Here we look at 9 crystals of space group R3. Their elastic constant C13, entropy at 298 K and elastic constant C12 were calculated with PET-OMAD-S, using UPET, and are given in the table.

```
crystal    C13 (GPa)  entropy at 298 K (J/(K·mol of atoms))  C12 (GPa)
Co3PtSi4      161.58                                  24.30     167.13
Co3IrSi4      163.39                                  23.10     165.96
Co3PdSi4      151.43                                  23.11     150.06
Co3NiSi4      146.34                                  21.10     145.51
MgZnGe2O6      88.97                                  16.22     144.74
MgCdGe2O6      85.08                                  17.29     142.89
Co4Si3Ge      141.56                                  22.45     139.18
Ni4Si3Ge      141.66                                  28.94     136.37
Ru4Si3Ge      113.91                                  25.42     134.39
```

- The elastic constant C13 ranges from 85.08 GPa for MgCdGe2O6 up to 163.39 GPa for Co3IrSi4.
- Most of the time, the crystals whose elastic constant C13 is higher are also the ones whose elastic constant C12 is higher.
- One case that goes against this is Ni4Si3Ge compared with MgZnGe2O6. With an elastic constant C13 of 141.66 GPa against 88.97 GPa, Ni4Si3Ge has the higher elastic constant C13, but its elastic constant C12 of 136.37 GPa is lower than the 144.74 GPa of MgZnGe2O6.
- In Co3NiSi4 146.34 GPa, Co3PdSi4 151.43 GPa, Co3PtSi4 161.58 GPa, only one element is replaced, each time by the one below it in the same group, and the elastic constant C13 keeps rising.
- For the 5 crystals in the table that contain cobalt, the mean elastic constant C13 comes to 152.86 GPa. For all the others it is 107.41 GPa.